## Crystals that contain strontium: calculated minimum direct gaps

The values in the table below are the minimum direct gaps of 14 crystals that contain strontium, calculated with PBE using PySCF 2.15.1. For the structures, I took the ones previously relaxed with PBEsol. The mean atomic mass follows from the formula of each crystal and is not one of the calculated results.

```
crystal            structure  minimum direct gap (eV)  mean atomic mass (u)
Sr3ReH7             P6_3/mmc                      1.0                    41
SrHf2PbS6               Amm2                      1.1                    84
Sr2TiPbO6             P4/mmm                      1.2                    53
Sr2TiPbO6               P4mm                      1.5                    53
SrCaTi2O6              Fm-3m                      1.9                    32
SrTiO3                  P4mm                      2.3                    37
SrTiO3                  Amm2                      2.3                    37
SrZrTiPbO6              P4mm                      2.3                    53
BaSrHfTiO6             F-43m                      2.5                    55
SrS                rock salt                      3.3                    60
BaSrZrHfO6             F-43m                      3.4                    59
SrO                rock salt                      3.5                    52
SrZrAl2O6                R32                      3.6                    33
SrHfO3      cubic perovskite                      4.2                    63
```

In this set of crystals, knowing the mean atomic mass tells you little about the minimum direct gap. SrHfO3 comes out with the largest minimum direct gap in the table (4.2 eV), and Sr3ReH7 with the smallest minimum direct gap (1.0 eV).